The following 14 crystals of space group Imm2 were calculated with PBEsol, using VASP 6.6.1. For each crystal the table shows the minimum optical phonon frequency and estimated Vickers hardness.

| crystal | min. optical phonon at Γ (cm⁻¹) | estimated Vickers hardness (GPa) |
|---|---|---|
| AlB2N3 | 349.4 | 32.72 |
| B3AsP2 | 217.5 | 22.72 |
| GaInBN3 | 101.3 | 15.26 |
| Al3PN2 | 179.7 | 11.95 |
| InB2Sb2As | 60.4 | 8.27 |
| Ga3AsP2 | 84.6 | 7.52 |
| Al3AsP2 | 105.9 | 6.59 |
| Ga2InAsP2 | 61.1 | 6.17 |
| Ga3SbAsP | 56.5 | 6.07 |
| AlGa2SbAs2 | 58.2 | 5.53 |
| Al2InAs3 | 64.9 | 5.25 |
| Al4BSb5 | 49.4 | 4.98 |
| Ga2In3As5 | 45.1 | 4.76 |
| In3AsPN | 45.5 | 4.60 |

The estimated Vickers hardness and the minimum optical phonon frequency tend to go together in this table: a higher estimated Vickers hardness usually comes with a higher minimum optical phonon frequency. Compare InB2Sb2As with Al3AsP2. Although InB2Sb2As has the higher estimated Vickers hardness (8.27 GPa versus 6.59 GPa), its minimum optical phonon frequency of 60.4 cm⁻¹ is lower than the 105.9 cm⁻¹ of Al3AsP2. Looking at the estimated Vickers hardness column, the largest value is 32.72 GPa for AlB2N3 and the smallest is 4.60 GPa for In3AsPN. The mean estimated Vickers hardness is 16.79 GPa for the 5 crystals that contain boron and 6.49 GPa for all others.